**Calculated density, volume per atom and formation energy of crystals of space group Cmm2**

Calculations with PBEsol in GPAW gave the density, volume per atom and formation energy shown here for 17 crystals of space group Cmm2.

| crystal | density (g/cm³) | volume per atom (Å³) | formation energy (eV/atom) |
|---|---|---|---|
| SiGeSn2O8 | 6.25 | 10.3 | −1.9361 |
| Mg3ZnSe2S2 | 3.20 | 23.4 | −1.1568 |
| Ti4PdPt3Si2Sn2 | 9.08 | 17.9 | −0.8270 |
| ZnIn2Se2S2 | 4.94 | 24.8 | −0.6076 |
| Zn3CdTe2Se2 | 5.68 | 26.4 | −0.4900 |
| Zn2Cd3Hg3Se8 | 6.58 | 26.8 | −0.4551 |
| NbCu3Te2S2 | 5.78 | 21.7 | −0.2684 |
| Al3GaSb2As2 | 4.37 | 25.9 | −0.2310 |
| Al5Cu4Rh3 | 7.09 | 13.6 | −0.2265 |
| Al5Cu4Ir3 | 9.82 | 13.6 | −0.1452 |
| Al2In2Sb3As | 5.03 | 29.9 | −0.1324 |
| NbAu3Te2S2 | 8.28 | 25.1 | −0.0802 |
| Al5Cu4Ag3 | 6.61 | 14.9 | −0.0610 |
| Nb2Cd3Sb2P2 | 6.29 | 24.3 | 0.0997 |
| Si5Sn2Pb | 4.79 | 25.3 | 0.2173 |
| AlB3Sb2As2 | 5.20 | 18.1 | 0.2902 |
| Si5Sn2C | 4.01 | 20.2 | 0.3372 |

The formation energy is highest for Si5Sn2C (0.3372 eV/atom) and lowest for SiGeSn2O8 (−1.9361 eV/atom). A relation between density and formation energy cannot be made out from these values. SiGeSn2O8 and Nb2Cd3Sb2P2 have nearly the same density (6.25 g/cm³ and 6.29 g/cm³), but their formation energy differs clearly: −1.9361 eV/atom and 0.0997 eV/atom.

These results do not indicate whether every crystal listed can be made. Some of them exist only on paper.